The work function and surface energy shown for the following 14 films that contain antimony were obtained by calculation, with PBEsol as the method and Quantum ESPRESSO 7.5 as the code.

| crystal | crystal structure | film | work function (eV) | surface energy (J/m²) |
|---|---|---|---|---|
| GeSb2Se4(11-20) | R-3m | 5.8 Å | 5.113 | 0.263 |
| Sb4Te5Se(010) | C2/m | 6.3 Å | 4.840 | 0.509 |
| RuSb2(010) | Pnnm | 13.3 Å | 4.680 | 1.335 |
| In2SbP(11-20) | R-3m | 3.9 Å | 4.641 | 0.505 |
| OsSbS(001) | P2_1/c | 8.7 Å | 4.617 | 1.410 |
| Al2SbAs(010) | Cm | 7.9 Å | 4.486 | 0.673 |
| ZrSb(001) | P2_13 | 5.6 Å | 4.479 | 0.713 |
| InSb(100) | Imm2 | 8.4 Å | 4.452 | 0.460 |
| CoSbS(010) | Pmn2_1 | 9.6 Å | 4.312 | 1.501 |
| CoSb2(001) | P2_1/c | 5.8 Å | 4.287 | 0.902 |
| ZrGeSb(100) | P4/nmm | 9.5 Å | 4.148 | 1.519 |
| Li2RuSb2(010) | Cmcm | 14.0 Å | 3.900 | 0.174 |
| SrMgCuSb2(11-20) | P3m1 | 8.9 Å | 3.505 | 0.555 |
| BaMn2Sb2(101) | I4/mmm | 8.4 Å | 3.171 | 0.661 |

Knowing the work function of a crystal here says little about its surface energy. The work function of RuSb2(010), 4.680 eV, is close to the 4.641 eV of In2SbP(11-20). Their values of the surface energy are well apart, 1.335 J/m² and 0.505 J/m².